The table below gives the net spin moment per atom, mean nearest-neighbour distance, degree of spin polarisation near the Fermi level and density of states near the Fermi level of 10 crystals that contain manganese, as calculated with PBEsol in VASP.

```
crystal,structure,net moment per atom (μB),mean nearest-neighbour distance (Å),degree of spin polarisation (%),DOS within 0.2 eV of the Fermi level (states/eV per atom)
MnFeNi6,Pmm2,1.144,2.4539,39.15,1.0
MnFe2Ni2Pt3,Cmmm,1.427,2.5879,32.52,0.9
MnGa2Fe,P4/mmm,1.047,2.5812,65.77,0.9
Mn2FeO3,P-3m1,2.119,2.1379,7.38,0.7
MnNiPdGe,F-43m,0.986,2.5729,20.07,0.6
V2Mn3Ga2Co,R3m,0.232,2.4519,76.03,0.5
MnCu3,Cmmm,0.888,2.5503,30.97,0.5
BaY2MnO5,Immm,0.459,2.2027,46.28,0.2
MnGaSe2Br,P2/m,0.959,2.5413,20.10,0.2
MnSbO3,R3m,0.800,1.9694,99.87,0.1
```

In general, a larger net spin moment per atom is accompanied by a higher density of states near the Fermi level, though the relation is not strict. An exception is found in Mn2FeO3 and MnFeNi6. The net spin moment per atom of Mn2FeO3 is larger (2.119 μB against 1.144 μB), but its density of states near the Fermi level, at 0.7 states/eV per atom, is lower than that of MnFeNi6, at 1.0 states/eV per atom. An additional case of this kind is given by MnGaSe2Br and V2Mn3Ga2Co, for which the larger net spin moment per atom belongs to MnGaSe2Br (0.959 μB, compared with 0.232 μB for V2Mn3Ga2Co), whereas the density of states near the Fermi level of MnGaSe2Br is lower (0.2 states/eV per atom, compared with 0.5 states/eV per atom).